The effective electron mass and mean nearest-neighbour distance of crystals that contain indium from calculation

Below are the effective electron mass and mean nearest-neighbour distance of 10 crystals that contain indium, all calculated with r2SCAN using VASP.

| crystal | structure | electron mass (mₑ) | mean nearest-neighbour distance (Å) |
|---|---|---|---|
| GaIn4P5 | I-4 | 0.09 | 2.46 |
| InAlN2 | P-6m2 | 0.16 | 2.05 |
| YSc2In3N6 | Cm | 0.17 | 2.30 |
| YScIn2N4 | I-4m2 | 0.21 | 2.28 |
| AlIn2BN4 | I-4 | 0.23 | 1.79 |
| MgZnIn2Si2N6 | P1 | 0.27 | 1.85 |
| InS | Pnnm | 0.37 | 2.52 |
| Sc5AlInN7 | Cm | 0.43 | 2.19 |
| Y2AlInN4 | Pmm2 | 0.47 | 2.25 |
| Rb2NaInF6 | Fm-3m | 0.58 | 2.29 |

The largest mean nearest-neighbour distance in the table belongs to InS (2.52 Å), the smallest to AlIn2BN4 (1.79 Å). Across the table, the mean nearest-neighbour distance and the effective electron mass vary without a clear pattern between them. The mean nearest-neighbour distance hardly differs between YScIn2N4 (2.28 Å) and Rb2NaInF6 (2.29 Å), while the effective electron mass does: 0.21 mₑ against 0.58 mₑ.